## Fermi velocity, mean nearest-neighbour distance and density of states near the Fermi level of crystals that contain nickel, calculated values

Here are the calculated Fermi velocity, mean nearest-neighbour distance and density of states near the Fermi level for 13 crystals that contain nickel, obtained with PBEsol in VASP. The mean atomic mass in the table is not a calculated result. It follows from the formula.

| crystal | structure | mean Fermi velocity (×10⁵ m/s) | mean atomic mass (u) | mean nearest-neighbour distance (Å) | DOS within 0.2 eV of the Fermi level (states/eV per atom) |
|---|---|---|---|---|---|
| TmNiBi | half-Heusler | 0.656 | 145.53 | 2.7681 | 3.26 |
| Hf2MnNi | P4/mmm | 3.571 | 117.65 | 2.6930 | 0.73 |
| Al3Ni | I4/mmm | 6.821 | 34.91 | 2.6920 | 0.49 |
| LiNiRhBi | F-43m | 3.774 | 94.38 | 2.6817 | 0.81 |
| InNiAuSn | P3m1 | 7.618 | 122.30 | 2.6120 | 0.50 |
| InNi2Cu | I4/mmm | 6.623 | 73.94 | 2.5849 | 0.37 |
| NiAgRu2 | R-3m | 3.093 | 92.18 | 2.5562 | 1.32 |
| NiAs2 | fluorite | 5.519 | 69.51 | 2.5036 | 0.30 |
| NiCu3 | P4/mmm | 5.045 | 62.33 | 2.4827 | 0.55 |
| Al2NiCu | Imm2 | 6.790 | 44.05 | 2.4800 | 0.38 |
| MgNiAsCl | P-6m2 | 2.292 | 48.34 | 2.4690 | 1.02 |
| CdNiTeSe | R3m | 3.760 | 94.42 | 2.4285 | 1.00 |
| CoNi2Cu | F-43m | 1.851 | 59.97 | 2.4033 | 1.09 |

TmNiBi has the highest density of states near the Fermi level in the table (3.26 states/eV per atom). The lowest density of states near the Fermi level belongs to NiAs2 (0.30 states/eV per atom). The Fermi velocity and the density of states near the Fermi level mostly run opposite: where the Fermi velocity is higher, the density of states near the Fermi level tends to be lower. Not every pair follows the tendency. InNiAuSn has a higher Fermi velocity than NiAs2 (7.618 ×10⁵ m/s against 5.519 ×10⁵ m/s), yet its density of states near the Fermi level of 0.50 states/eV per atom is higher than the 0.30 states/eV per atom of NiAs2. Al3Ni and InNi2Cu do not fit the tendency either. With 6.821 ×10⁵ m/s, the Fermi velocity of Al3Ni is higher than the 6.623 ×10⁵ m/s of InNi2Cu, but the density of states near the Fermi level of Al3Ni is higher, at 0.49 states/eV per atom against 0.37 states/eV per atom.